Electron affinity, ionisation energy and band gap for a set of sheets that contain tin

Calculations with HSE06 in VASP 6.6.1 were carried out for 12 sheets that contain tin, and the resulting electron affinity, ionisation energy and band gap are tabulated below. The geometries were taken from an earlier relaxation carried out with PBEsol.

| crystal | electron affinity (eV) | ionisation energy (eV) | band gap (eV) |
|---|---|---|---|
| Sn4TeSeS2 | 3.1 | 4.2 | 1.1 |
| GeSnC2 | 2.5 | 5.1 | 2.6 |
| Sn4S3O | 3.1 | 5.3 | 2.2 |
| GeSnSb4Se8 | 4.7 | 5.4 | 0.7 |
| PtSnSe2S2 | 4.5 | 6.0 | 1.6 |
| CdSnP2S6 | 3.5 | 6.0 | 2.6 |
| CdSnSb2S6 | 4.5 | 6.1 | 1.6 |
| Zr2TiSnSe3S5 | 5.7 | 6.4 | 0.6 |
| Sn4TeSe4S3 | 5.1 | 6.4 | 1.4 |
| GeSn2Se4S2 | 5.3 | 6.4 | 1.2 |
| ZrSnSe3S | 6.1 | 6.5 | 0.4 |
| Hf2PtSnS8 | 5.0 | 6.8 | 1.8 |

The electron affinity and the ionisation energy are seen to rise together in most cases, so that crystals with a larger electron affinity tend to show a higher ionisation energy. If Zr2TiSnSe3S5 is compared with Hf2PtSnS8, the tendency is seen to be reversed. The electron affinity of Zr2TiSnSe3S5 (5.7 eV) is larger than that of Hf2PtSnS8 (5.0 eV), whereas its ionisation energy (6.4 eV) is lower than that of Hf2PtSnS8 (6.8 eV).